The table lists 14 elemental crystals with their volume per atom and density. All values were calculated with revPBE+D3(BJ) in VASP 6.6.1.

| crystal | structure | volume per atom (Å³) | density (g/cm³) |
|---|---|---|---|
| Be | fcc | 7.07 | 2.1 |
| Co | hcp | 10.42 | 9.4 |
| Si | hcp | 12.94 | 3.6 |
| Zn | bcc | 14.05 | 7.7 |
| Pd | bcc | 14.52 | 12.2 |
| Pt | fcc | 14.89 | 21.8 |
| Pt | bcc | 15.03 | 21.6 |
| Ga | I4/mmm | 17.61 | 6.6 |
| Si | P6_3/mmc | 19.58 | 2.4 |
| Ge | diamond | 22.86 | 5.3 |
| Sb | I4/mmm | 25.50 | 7.9 |
| Bi | bcc | 29.58 | 11.7 |
| Sn | diamond | 35.50 | 5.6 |
| I | Fmmm | 36.07 | 5.8 |

Across these crystals, the density says little about the volume per atom. Density is the mean atomic mass divided by the volume per atom. With mass in u and volume in Å³, multiply by 1.6605 to get g/cm³. I has the largest volume per atom in the table, 36.07 Å³. Be has the smallest, 7.07 Å³.